### Calculated band gap and formation energy of crystals of space group R3m that contain oxygen

Using GPAW with LDA, I obtained the band gap and formation energy of 11 crystals of space group R3m that contain oxygen, listed in the table below. The mean atomic mass in the table is not a result of the calculations but follows directly from the chemical formula.

| crystal | band gap (eV) | formation energy (eV/atom) | mean atomic mass (u) |
|---|---|---|---|
| BaTiO3 | 2.115 | −3.48 | 47 |
| HfPbO3 | 2.974 | −2.83 | 87 |
| HfSnO3 | 2.663 | −2.82 | 69 |
| HfGeO3 | 3.503 | −2.77 | 60 |
| ZrTiPb2O6 | 2.514 | −2.71 | 65 |
| ZrSnPb2O6 | 2.948 | −2.28 | 72 |
| MgSn2O4 | 0.000 | −1.91 | 47 |
| BaCaPt3O8 | 0.472 | −1.62 | 69 |
| FeSbO3 | 0.000 | −1.41 | 45 |
| NiPdSeO | 0.000 | −0.42 | 65 |
| CuPdSeO | 0.000 | −0.27 | 66 |

Replacing one element by the elements below it in the same group does not change the band gap in one direction, as the series HfGeO3 3.503 eV, HfSnO3 2.663 eV, HfPbO3 2.974 eV shows. Crystals with a larger band gap tend to have a lower formation energy, although the trend is not without exceptions. The tendency does not hold for HfGeO3 and BaTiO3. The band gap of HfGeO3 is larger (3.503 eV, against 2.115 eV for BaTiO3). Its formation energy is higher (−2.77 eV/atom, against −3.48 eV/atom). Separating the 3 crystals that contain hafnium from the rest gives mean band gaps of 3.047 eV and 1.006 eV, respectively.